The formation energy, minimum direct gap and volume per atom of crystals of four elements

The values in the table are the formation energy, minimum direct gap and volume per atom of 15 crystals of four elements, each calculated with r2SCAN in VASP 6.6.1.

| crystal | structure | formation energy (eV/atom) | minimum direct gap (eV) | volume per atom (Å³) |
|---|---|---|---|---|
| MgZnSi2O6 | Cm | -2.4924 | 2.47 | 9.71 |
| Hf2TiSiO8 | Pm | -3.4077 | 2.37 | 10.74 |
| Hf2InCuO6 | R3 | -2.7507 | 1.56 | 12.41 |
| K3TaNb2O9 | Cm | -2.7828 | 2.79 | 13.10 |
| TaPb2BiO6 | R-3 | -1.9271 | 2.30 | 15.12 |
| TaNbBi2O8 | P2/c | -2.2488 | 3.76 | 15.73 |
| ZnAlPS | R3m | -0.8751 | 2.62 | 19.99 |
| In4CdP4Se | R3m | -0.4348 | 0.87 | 26.31 |
| AlIn2SbP2 | Imm2 | -0.3387 | 0.69 | 26.75 |
| GeSnTeS | R3m | -0.2017 | 0.61 | 26.96 |
| Sc2AgAsSe2 | I-4m2 | -1.1310 | 1.86 | 27.82 |
| In4TeSe2S | Fmm2 | -0.5085 | 0.20 | 29.10 |
| Sn4Te2SeS | Pm | -0.3204 | 1.03 | 30.54 |
| MgZn2HgTe4 | P-4m2 | -0.5793 | 1.21 | 31.48 |
| KScTeS | Pmm2 | -1.4915 | 1.87 | 37.00 |

No crystal in the table exceeded the volume per atom of KScTeS, which came to 37.00 Å³, and none fell below the 9.71 Å³ of MgZnSi2O6. Where the volume per atom was larger, the formation energy was usually higher too. One exception was KScTeS compared with AlIn2SbP2. Its volume per atom was larger, at 37.00 Å³ versus 26.75 Å³, but its formation energy, at -1.4915 eV/atom, was lower than the -0.3387 eV/atom of AlIn2SbP2. The 6 crystals that contain oxygen had a mean volume per atom of 12.80 Å³, the rest one of 28.44 Å³.